A table of films with (001) faces with their ionisation energy and electron affinity

The table lists 6 films with (001) faces with their ionisation energy and electron affinity, calculated with r2SCAN+D3(BJ) in VASP. Each crystal structure had been relaxed with PBE beforehand.

```
crystal      crystal structure                    film  ionisation energy (eV)  electron affinity (eV)
KF(001)                      –   8 Å, K at the surface                     6.3                     0.4
KNa2F3(001)                  –  8 Å, Na at the surface                     7.0                     1.4
LaBi(001)            rock salt                   6.7 Å                     3.9                     3.7
TeO2(001)           P2_12_12_1                  17.6 Å                     7.2                     3.9
Ag2Te(001)              P2_1/c                  11.6 Å                     4.2                     4.2
CdSnO3(001)               Pnma                  11.1 Å                     6.9                     5.8
```

No clear link between electron affinity and ionisation energy can be seen in these values. The highest ionisation energy belongs to TeO2(001), at 7.2 eV. The lowest belongs to LaBi(001), at 3.9 eV.